### Overview of bulk modulus, transverse speed of sound and Young's modulus for crystals of space group Cmc2_1

This page gives calculated bulk modulus, transverse speed of sound and Young's modulus for 7 crystals of space group Cmc2_1. The calculations were done in MACE 0.3.16 at the MACE-MPA-0 level.

```
crystal,bulk modulus (GPa),transverse speed of sound (km/s),Young's modulus (GPa)
ZrHf3Si4,157.4,3.41,255.9
Ta2NbN5,211.5,3.04,207.5
SiSn2C3,148.7,3.57,191.6
Si3SnC2,124.6,3.42,132.8
Zn2CdTe3,42.6,1.82,47.0
Mg3Se2S,48.4,2.47,46.1
RbKTe3,12.6,1.21,15.0
```

There is a rough trend that the Young's modulus is higher where the bulk modulus is higher. Ta2NbN5 and ZrHf3Si4 go the other way. Although the bulk modulus of Ta2NbN5 (211.5 GPa) is higher than that of ZrHf3Si4 (157.4 GPa), the Young's modulus of Ta2NbN5 (207.5 GPa) is lower than that of ZrHf3Si4 (255.9 GPa). If we split the table, the 3 crystals that contain silicon average 193.4 GPa in Young's modulus, and the remaining ones 78.9 GPa. The highest Young's modulus in the table belongs to ZrHf3Si4 (255.9 GPa), the lowest Young's modulus to RbKTe3 (15.0 GPa).